Calculated with PBE+D3(BJ) in GPAW 26.7.0, the formation energy and band gap of 13 crystals that contain aluminium are collected in the table below. Unlike the other columns, the mean atomic mass comes directly from the formula.

| crystal | structure | mean atomic mass (u) | formation energy (eV/atom) | band gap (eV) |
|---|---|---|---|---|
| AlBiO3 | P4mm | 56.8 | −2.128 | 1.91 |
| AlCuS2 | I-42d | 38.7 | −0.878 | 1.83 |
| AlB2N3 | Cm | 15.1 | −0.863 | 1.63 |
| Al2BiPO8 | P222 | 35.2 | −1.711 | 1.59 |
| Al3InSb2As2 | P-4m2 | 73.6 | −0.175 | 0.93 |
| AlGaTeSe | P3m1 | 75.8 | −0.431 | 0.69 |
| Al2Ga6TeSe7 | P3m1 | 72.0 | −0.545 | 0.53 |
| Al2B4P3N3 | Cm | 19.3 | −0.316 | 0.00 |
| AlB5As6 | P-6m2 | 44.2 | 0.672 | 0.00 |
| AlBAs2 | P-6m2 | 46.9 | 0.744 | 0.00 |
| Al3Cu | Cu3Au type | 36.1 | −0.034 | 0.00 |
| AlCuAsBr | R3m | 61.3 | −0.069 | 0.00 |
| Al4AsPN2 | Imm2 | 30.2 | 0.334 | 0.00 |

As a rule, a higher formation energy goes with a smaller band gap in this table, though not in every case. Al3InSb2As2 and Al2Ga6TeSe7 go against this tendency. The formation energy of Al3InSb2As2 is higher (−0.175 eV/atom against −0.545 eV/atom), but its band gap is larger (0.93 eV against 0.53 eV). The 5 crystals that contain arsenic have a mean band gap of 0.19 eV, the others one of 1.02 eV. As is usual for PBE+D3(BJ), the band gaps here are likely smaller than measured ones.